## Formation energy and volume per atom of crystals that contain hafnium

The table lists 10 crystals that contain hafnium with their formation energy and volume per atom. All values come from PBE calculations run in CP2K. We should keep in mind that not all of these crystals may be makeable. Calculations of this kind cannot show that. Some exist only on paper.

\begin{tabular}{lrrr}
\hline
crystal & structure & formation energy (eV/atom) & volume per atom (Å³) \\
\hline
ZrHf2NbSe8 & P-4m2 & -0.89 & 23.6 \\
HfSnO4 & P2/c & -2.47 & 14.2 \\
Hf5Ti5Nb2 & Pc & 0.04 & 19.7 \\
Hf4TiO10 & C2/m & -3.37 & 10.5 \\
HfCd2SiO6 & Cm & -2.09 & 11.4 \\
Zr4HfTa2N7 & C2/m & -1.60 & 11.6 \\
HfTi3O8 & P-4m2 & -3.05 & 10.4 \\
HfTa5N6 & P-6m2 & -1.26 & 10.8 \\
ZrHfRe2Si2 & P-62m & -0.77 & 16.0 \\
Hf3TiSi2Ge2 & Fmmm & -0.46 & 17.8 \\
\hline
\end{tabular}

Hf5Ti5Nb2 has the highest formation energy here, 0.04 eV/atom. Hf4TiO10 has the lowest, −3.37 eV/atom. Put the volume per atom next to the formation energy. Where the volume per atom is larger, the formation energy is mostly higher as well. HfSnO4 and HfTa5N6 break the pattern. The volume per atom of HfSnO4 is larger: 14.2 Å³ against 10.8 Å³. But its formation energy is lower: −2.47 eV/atom against −1.26 eV/atom. Now split the table. 4 crystals contain oxygen. Their mean formation energy is −2.75 eV/atom. The others average −0.82 eV/atom.